## Crystals that contain cobalt: degree of spin polarisation near the Fermi level and maximum atomic spin moment

The entries in the table are the degree of spin polarisation near the Fermi level and maximum atomic spin moment of 7 crystals that contain cobalt, computed with AM05 in Elk. The atomic positions and cell shapes had already been relaxed with PBEsol before the present calculations. The mean atomic mass is simply obtained from the formula, whereas the other values come from the calculations.

| crystal | structure | degree of spin polarisation (%) | mean atomic mass (u) | max. spin moment of an atom (μB) |
|---|---|---|---|---|
| GdCo3B2 | P6/mmm | 2 | 59.28 | 6.90 |
| FeCo | CsCl type | 57 | 57.39 | 2.77 |
| Fe2CoNi | P4/mmm | 43 | 57.33 | 2.56 |
| FeCo3 | Cu3Au type | 53 | 58.16 | 2.50 |
| CoCu | R-3m | 65 | 61.24 | 1.58 |
| CoCu | WC type | 67 | 61.24 | 1.56 |
| CoCu | CsCl type | 70 | 61.24 | 1.44 |

The largest maximum atomic spin moment in the table belongs to GdCo3B2 (6.90 μB), the smallest to CoCu (CsCl type) (1.44 μB). The maximum atomic spin moment and the degree of spin polarisation near the Fermi level run roughly against each other: a larger maximum atomic spin moment usually comes with a lower degree of spin polarisation near the Fermi level.

FeCo and Fe2CoNi go against this trend. FeCo has the larger maximum atomic spin moment of the two (2.77 μB against 2.56 μB), yet its degree of spin polarisation near the Fermi level, 57 %, is higher than that of Fe2CoNi, 43 %. The mean maximum atomic spin moment is 1.53 μB for the 3 crystals that contain copper and 3.68 μB for all other crystals in the table.